The elastic constant C33, elastic constant C12, maximum zone-centre phonon frequency without LO shift and shear modulus below were calculated for 20 crystals that contain nitrogen with PET-MAD-S 1.6, using UPET 0.3.1.

\begin{tabular}{lrrrrr}
\hline
crystal & structure & C33 (GPa) & C12 (GPa) & max. phonon at Γ, no LO shift (cm⁻¹) & shear modulus (GPa) \\
\hline
CsCd4AsN2 & P4/mmm & 64.7 & 25 & 340.72 & 14.53 \\
Ga5Sb4N & I-4 & 94.8 & 34 & 485.91 & 35.66 \\
Ga3SbPN & P3m1 & 166.1 & 62 & 617.97 & 30.65 \\
ScAl2InN4 & I-4 & 211.9 & 140 & 704.28 & 80.05 \\
CaPdBN & P4/nmm & 236.3 & 91 & 1370.29 & 64.15 \\
TiMoN & I-4m2 & 255.8 & 139 & 708.12 & 112.61 \\
Ga2CuGeN4 & P-6m2 & 265.7 & 223 & 716.23 & 77.53 \\
Hf4AlN3 & P6\_3/mmc & 278.3 & 95 & 542.79 & 120.95 \\
Al4In2PN5 & P3m1 & 300.1 & 103 & 814.19 & 60.09 \\
Nb4AlSiN2 & P-6m2 & 307.2 & 124 & 526.33 & 103.36 \\
Al4PN3 & P3m1 & 313.1 & 94 & 773.79 & 79.54 \\
Sc2InN3 & I4/mmm & 321.5 & 65 & 580.85 & 131.28 \\
ScV2IN2 & P-6m2 & 365.7 & 86 & 467.48 & 70.33 \\
Hf3Ti4N7 & R-3m & 391.3 & 135 & 560.44 & 144.64 \\
Zr2MoCN2 & P3m1 & 392.1 & 176 & 640.61 & 121.13 \\
Mg2MoN2F & P-6m2 & 405.4 & 79 & 646.16 & 60.77 \\
Si5CN8 & I-4 & 438.5 & 221 & 1001.00 & 175.32 \\
Ti2NbCN2 & I4/mmm & 566.0 & 209 & 589.29 & 160.75 \\
InB3N4 & P3m1 & 615.2 & 84 & 1253.76 & 140.65 \\
TiW2CN2 & P-6m2 & 658.2 & 158 & 637.18 & 196.51 \\
\hline
\end{tabular}

Shear modulus ranges from 14.53 GPa for CsCd4AsN2 to 196.51 GPa for TiW2CN2. As shear modulus rises, elastic constant C33 mostly rises too. Compare Hf4AlN3 with Mg2MoN2F. With 120.95 GPa, Hf4AlN3 has the higher shear modulus (against 60.77 GPa), yet its elastic constant C33 of 278.3 GPa is lower than the 405.4 GPa of Mg2MoN2F. ScAl2InN4 and Al4In2PN5 are another exception. ScAl2InN4 has the higher shear modulus (80.05 GPa against 60.09 GPa), yet its elastic constant C33 is lower than that of Al4In2PN5 (211.9 GPa against 300.1 GPa).

Whether each of these crystals can be made is not shown by such calculations, and some are known only on paper.